## A table of density of states near the Fermi level, distance to the site's neighbours and change in volume per atom for point defects in crystals that contain tantalum

In the following table, 11 point defects in crystals that contain tantalum are compared by their density of states near the Fermi level, distance to the site's neighbours and change in volume per atom, each value calculated with PBE in GPAW 26.7.0.

```
crystal   crystal structure                      defect  DOS within 0.4 eV of the Fermi level (states/eV per atom)  mean distance to neighbours (Å)  change in volume (%)
Ta                      bcc                    6.25% Mn                                                       1.22                            2.782                  -2.4
HfTa2C3               P-3m1  Ti-doped, cell of 24 atoms                                                       0.30                            2.255                  -1.4
TaSiGe               P3_212   V-doped, cell of 27 atoms                                                       0.34                            2.717                  -1.1
Ta2NbAl9               Fmmm   W-doped, cell of 36 atoms                                                       0.20                            2.822                  -0.7
TaNbAl6              P4/mmm                    16.7% Zn                                                       0.30                            2.820                  -0.1
ScTaInC               P-6m2                    12.5% Pb                                                       0.33                            3.218                   0.2
Hf3TaC4                R-3m   B-doped, cell of 32 atoms                                                       0.22                            2.339                   0.6
TaSiC2               P6_3mc  Al-doped, cell of 32 atoms                                                       0.33                            2.042                   0.8
Ta5Si3               I4/mcm                    16.7% Ge                                                       0.38                            2.634                   0.8
Ta2Ga3                 P4/m  Hg-doped, cell of 30 atoms                                                       0.44                            2.933                   0.9
Ta2NbN3                 P-6                      25% Zr                                                       0.14                            2.124                   1.5
```

At one end of the range lies Ta2NbN3 with 25% Zr, with a change in volume per atom of 1.5 %. At the other lies Ta with 6.25% Mn, with -2.4 %. Comparing change in volume per atom with distance to the site's neighbours across the table reveals no clear pattern.